### Crystals of space group P-6m2: formation energy, volume per atom and density

Calculations with PBE in Quantum ESPRESSO 7.5 give the formation energy, volume per atom and density of the 8 crystals of space group P-6m2 shown in the table. Mean atomic mass is fixed by the formula and needs no calculation.

```
crystal     formation energy (eV/atom)  volume per atom (Å³)  density (g/cm³)  mean atomic mass (u)
InB3N4                          0.5952                11.232              3.8                 25.41
GaInCu2Pd2                     -0.2872                15.051              9.6                 87.41
Mn3Al3Rh2                      -0.3338                15.335              6.1                 56.45
AlBN2                          -0.4339                10.222              2.7                 16.45
ScGa3N4                        -0.5697                11.946              5.4                 38.77
NbAg2AuO4                      -0.8055                15.104              7.8                 71.20
MgTiAl2N4                      -1.0729                11.079              3.4                 22.77
HfTaN2                         -1.3649                11.188             14.4                 96.86
```

The order by mean atomic mass matches the order by density throughout. The 3 crystals that contain aluminium have a mean density of 4.1 g/cm³, the others one of 8.2 g/cm³.

PBE usually gives volumes slightly larger than measured, and so densities slightly too low.